Each row below is one of 9 films that contain aluminium, with its ionisation energy, surface energy, electron affinity and mean nearest-neighbour distance as calculated by VASP 6.6.1 using r2SCAN.

| crystal | crystal structure | film | ionisation energy (eV) | surface energy (J/m²) | electron affinity (eV) | mean nearest-neighbour distance (Å) |
|---|---|---|---|---|---|---|
| AlGaSbAs(11-20) | R3m | 6.3 Å | 5.174 | 0.69 | 4.82 | 2.495 |
| Al4SbAs3(010) | Cm | 6.2 Å | 5.471 | 0.81 | 4.97 | 2.466 |
| AlGaPN(11-20) | P3m1 | 7.0 Å | 5.462 | 0.44 | 3.89 | 1.978 |
| Ga3AlAs4(11-20) | P3m1 | 8.0 Å | 5.529 | 0.66 | 3.77 | 2.422 |
| Al2PN(11-20) | R3m | 3.5 Å | 6.113 | 0.48 | 2.97 | 1.918 |
| Al2Ga3SbAs3N3(10-10) | P31m | 15.4 Å | 4.522 | -0.69 | 4.15 | 2.112 |
| AlGaS3(010) | Cc | 6.4 Å | 6.237 | 0.50 | 3.64 | 2.233 |
| AlGa4As5(010) | Cm | 6.0 Å | 5.341 | 0.79 | 4.80 | 2.439 |
| AlBN2(010) | Cm | 4.0 Å | 4.928 | 2.81 | 3.45 | 1.516 |

On the whole, mean nearest-neighbour distance and electron affinity rise together here: a larger mean nearest-neighbour distance usually comes with a larger electron affinity. One exception is Ga3AlAs4(11-20). Its mean nearest-neighbour distance is larger than that of Al2Ga3SbAs3N3(10-10) (2.422 Å against 2.112 Å), yet its electron affinity is smaller (3.77 eV against 4.15 eV). AlGaS3(010) and AlGaPN(11-20) form another exception. The mean nearest-neighbour distance of AlGaS3(010) is 2.233 Å and that of AlGaPN(11-20) is 1.978 Å, so AlGaS3(010) has the larger mean nearest-neighbour distance of the two. Its electron affinity, however, is smaller: 3.64 eV for AlGaS3(010) against 3.89 eV for AlGaPN(11-20).